## Crystals that contain silicon: minimum direct gap, density and volume per atom

Below are PW91 results for 10 crystals that contain silicon. The calculations were run in SIESTA 5.4.2 and give the minimum direct gap, density and volume per atom of each crystal.

```
crystal          minimum direct gap (eV)  density (g/cm³)  volume per atom (Å³)
SiGe (Cm)                           0.24              3.7                22.343
Si9Sn (I-4m2)                       0.32              2.8                22.095
Si2Ge (C2/m)                        1.16              3.3                21.785
Si9Ge (I-4m2)                       0.57              2.6                21.043
Si2SnO6 (C222)                      3.04              3.0                16.473
Si2GeO6 (C2)                        4.43              3.2                12.942
Si2N2O (Cmc2_1)                     5.05              2.7                12.129
MgSiN2 (I-42d)                      3.70              3.1                10.924
Si3N4 (P31c)                        4.61              3.1                10.797
Si3GeO8 (Pmmm)                      3.16              4.6                 8.556
```

The minimum direct gap of Si2N2O is the largest in this set, at 5.05 eV. At the other end, SiGe has a minimum direct gap of 0.24 eV. The volume per atom generally decreases with increasing minimum direct gap. This holds for most, though not necessarily all, of the crystals. Compare Si2N2O with Si3GeO8. The minimum direct gap is 5.05 eV for Si2N2O and 3.16 eV for Si3GeO8. The volume per atom, however, is 12.129 Å³ for Si2N2O and 8.556 Å³ for Si3GeO8, so that of Si2N2O is larger. The mean minimum direct gap is 4.45 eV for the 3 crystals that contain nitrogen. It is 1.85 eV for all other crystals listed.